We consider 10 crystals that contain sodium. Their band gap, mean nearest-neighbour distance and density, given in the table, are results of r2SCAN calculations carried out in GPAW. The mean atomic mass is given for reference. It is determined by the formula rather than by the calculations.

```
crystal     structure  band gap (eV)  mean atomic mass (u)  mean nearest-neighbour distance (Å)  density (g/cm³)
NaGeI3            R3m            1.3                  95.3                               2.8318             3.48
NaTiO3           P4mm            0.0                  23.8                               1.9597             3.02
NaBr        rock salt            5.0                  51.4                               2.9769             3.24
CsRbNaYCl6      F-43m            5.7                  54.3                               2.8605             2.96
NaI         rock salt            4.4                  74.9                               3.2338             3.68
NaHS           P2_1/m            4.0                  18.7                               1.7694             1.84
NaSiNO            R3m            0.2                  20.3                               1.7789             2.03
NaSbO3           Pnma            2.2                  38.5                               2.0357             5.71
NaZn2          P6/mmm            0.0                  51.2                               2.7835             4.59
Na2LiScCl6      Fm-3m            4.2                  31.1                               2.6688             2.14
```

The mean nearest-neighbour distance is largest for NaI, which reaches 3.2338 Å, and smallest for NaHS, which has 1.7694 Å. A general tendency may be observed here: the higher the mean atomic mass, the larger, as a rule, the mean nearest-neighbour distance. One exception is NaGeI3. Its mean atomic mass of 95.3 u exceeds the 51.4 u of NaBr, while its mean nearest-neighbour distance, at 2.8318 Å, is smaller than that of NaBr, at 2.9769 Å.